This screening covers 10 films with (100) faces. For each crystal, the mean nearest-neighbour distance, work function and surface energy were computed at the PBE level using VASP 6.6.1.

| crystal | crystal structure | film | mean nearest-neighbour distance (Å) | work function (eV) | surface energy (J/m²) |
|---|---|---|---|---|---|
| CsRb(100) | P4/mmm | 13.9 Å | 5.1612 | 2.1 | 0.08 |
| Ag3Sn(100) | Pmmn | 7.3 Å | 2.9794 | 4.3 | 0.59 |
| InAg(100) | C2/m | 12.2 Å | 2.9703 | 4.1 | 0.43 |
| BaPd2As2(100) | I4/mmm | 6.8 Å | 2.6818 | 3.7 | 0.68 |
| TiNbSi2(100) | Immm | 3.6 Å | 2.5412 | 3.6 | 1.95 |
| Al2Cu(100) | I4/mcm | 12.1 Å | 2.5230 | 4.4 | 1.32 |
| PdGe(100) | Pnma | 8.8 Å | 2.5162 | 4.5 | 1.24 |
| Al2NiPt(100) | Pmn2_1 | 6.2 Å | 2.4719 | 4.7 | 1.59 |
| TiSi(100) | Pnma | 16.3 Å | 2.4718 | 2.9 | 2.33 |
| NiSi(100) | Pnma | 7.7 Å | 2.2844 | 4.8 | 2.07 |

The surface energy of TiSi(100) is the highest in this set, at 2.33 J/m². At the other end, CsRb(100) has a surface energy of 0.08 J/m². The surface energy generally decreases with increasing mean nearest-neighbour distance. This holds for most, though not necessarily all, of the crystals. The trend does not hold for TiNbSi2(100) and PdGe(100). TiNbSi2(100) has a larger mean nearest-neighbour distance than PdGe(100) (2.5412 Å and 2.5162 Å). Its surface energy of 1.95 J/m² is still higher than the 1.24 J/m² of PdGe(100). In mean nearest-neighbour distance, PdGe(100) and TiSi(100) are almost the same, with 2.5162 Å and 2.4718 Å. In surface energy, they differ markedly, with 1.24 J/m² and 2.33 J/m².